The table lists the ionisation energy, surface energy, band gap and mean nearest-neighbour distance of 14 films that contain gallium. All values were calculated with r2SCAN in GPAW.

```
crystal          crystal structure    film  ionisation energy (eV)  surface energy (J/m²)  band gap (eV)  mean nearest-neighbour distance (Å)
Ga2InSbAs2(100)               Imm2   6.3 Å                    5.00                  0.587          0.470                                2.515
GaB2As3(100)                  Imm2   3.6 Å                    5.51                  0.723          1.666                                2.063
GaP(110)               zinc blende  11.7 Å                    5.60                  0.901          1.461                                2.351
GaAs(110)              zinc blende  22.0 Å                    5.18                  0.720          1.184                                2.449
AlGa2As3(010)                 Imm2  12.1 Å                    5.39                  0.703          1.276                                2.440
Al2GaAs3(11-20)               P3m1   8.0 Å                    5.53                  0.800          1.465                                2.435
GaInAs2(11-20)                 R3m   4.2 Å                    5.45                  0.483          1.934                                2.454
LiGaSe2(110)                 I-42d   4.2 Å                    6.38                  0.309          3.019                                2.471
GaAlAs2(11-20)                P3m1   4.0 Å                    5.87                  0.602          2.225                                2.393
Ga2GeS(110)                  I-42d  15.8 Å                    5.17                  0.679          1.227                                2.410
Ga2InAs3(010)                 Imm2   6.2 Å                    5.25                  0.707          0.401                                2.482
Ga2BAs3(11-20)                P3m1   5.8 Å                    5.24                  0.651          0.279                                2.249
AlGa2SbAs2(100)              I-4m2   8.2 Å                    5.03                  0.676          1.065                                2.477
AlGaS3(010)                     Cc   6.4 Å                    6.26                  0.502          2.567                                2.243
```

Among these crystals, the ionisation energy is highest for LiGaSe2(110) (6.38 eV). It is lowest for Ga2InSbAs2(100) (5.00 eV). In most cases, the crystal with the higher ionisation energy also has the larger band gap. Compare GaP(110) with GaInAs2(11-20). The ionisation energy is higher for GaP(110) (5.60 eV against 5.45 eV). The band gap is smaller for GaP(110) (1.461 eV against 1.934 eV). This runs against the tendency. Likewise, Ga2InAs3(010) has a higher ionisation energy than Ga2GeS(110), with 5.25 eV against 5.17 eV. Despite this, the band gap of Ga2InAs3(010) is smaller than that of Ga2GeS(110), with 0.401 eV against 1.227 eV. Consider the 10 crystals that contain arsenic. Their ionisation energy has a mean of 5.34 eV. The other crystals have a mean ionisation energy of 5.85 eV.